### Table: density, mean nearest-neighbour distance and formation energy of crystals of four elements

Using VASP at the RPBE+D3 level, we calculated the density, mean nearest-neighbour distance and formation energy of 16 crystals of four elements. The values are listed below.

| crystal | structure | density (g/cm³) | mean nearest-neighbour distance (Å) | formation energy (eV/atom) |
|---|---|---|---|---|
| Si2GeSnO8 | P1 | 3.07 | 1.714 | -2.03 |
| ZnCdSn2O6 | R3 | 6.67 | 2.078 | -1.49 |
| ZnCdSiS4 | Imma | 4.06 | 2.365 | -0.56 |
| MgZn2CdS4 | Pm | 3.78 | 2.378 | -0.93 |
| ZnCdGeS4 | Imma | 4.39 | 2.438 | -0.45 |
| Cu2ZnSnSe4 | I-4 | 5.63 | 2.439 | -0.39 |
| AlGaIn2S6 | P-6m2 | 4.04 | 2.455 | -0.69 |
| MgZn2CdSe4 | Pm | 4.80 | 2.503 | -0.77 |
| Mg2Zn4Te3Se3 | P3m1 | 4.74 | 2.550 | -0.67 |
| AlGaIn2Se6 | P-6m2 | 5.26 | 2.599 | -0.51 |
| In6Sb3AsP2 | P31m | 5.23 | 2.670 | -0.14 |
| AlGaCdTe4 | I-4 | 5.20 | 2.676 | -0.43 |
| In6Sb3As2P | P31m | 5.33 | 2.685 | -0.15 |
| Mg2Hg4Te3Se3 | P3m1 | 6.36 | 2.702 | -0.32 |
| MgZn2CdTe4 | Pm | 5.09 | 2.706 | -0.49 |
| Bi2TeSeS | Pm | 7.15 | 2.910 | -0.33 |

- Of the crystals in the table, Bi2TeSeS has the largest mean nearest-neighbour distance (2.910 Å) and Si2GeSnO8 the smallest mean nearest-neighbour distance (1.714 Å).
- As the mean nearest-neighbour distance becomes larger, the formation energy mostly becomes higher too, with some exceptions.
- The trend does not hold everywhere. Compare Mg2Zn4Te3Se3 and ZnCdGeS4, with a mean nearest-neighbour distance of 2.550 Å and 2.438 Å respectively. Although Mg2Zn4Te3Se3 has the larger mean nearest-neighbour distance, its formation energy of -0.67 eV/atom is lower than the -0.45 eV/atom found for ZnCdGeS4.
- The series MgZn2CdS4 2.378 Å, MgZn2CdSe4 2.503 Å, MgZn2CdTe4 2.706 Å differs in one element only, taken successively down its group. Along it, the mean nearest-neighbour distance rises each time.